We calculate mean nearest-neighbour distance and minimum direct gap for 16 crystals that contain strontium with r2SCAN, using VASP, and list them below.

```
crystal     structure  mean nearest-neighbour distance (Å)  minimum direct gap (eV)
Sr2HfSe4       I4/mmm                               2.7130                     0.91
SrCa3Zn2N4       Amm2                               2.0703                     1.17
Sr2HgN2        I4/mmm                               2.2479                     1.21
Sr2HfPbO6        Pmm2                               2.1883                     1.78
SrTi2SnO6      P4/mmm                               2.1186                     1.90
SrTi2PbO6       P-6m2                               2.1249                     2.09
SrTiO3           R-3c                               2.1003                     2.33
SrAl2B2Se7        R32                               2.1236                     2.33
SrCaSn2O6       Fm-3m                               2.1904                     2.35
BaSrTiO4         I4mm                               2.1671                     2.51
SrC2           I4/mmm                               1.7630                     2.79
SrS         rock salt                               3.0240                     3.38
Sr2WTeO8          I-4                               1.9406                     3.75
SrCaO2           R-3m                               2.4728                     4.10
Sr2Cl2O          Cmmm                               2.7059                     4.23
BaSr2Cl6          P-6                               3.0557                     5.13
```

At the top in mean nearest-neighbour distance stands BaSr2Cl6 with 3.0557 Å, at the bottom SrC2 with 1.7630 Å. Sorted by minimum direct gap, the crystals show no clear pattern in mean nearest-neighbour distance.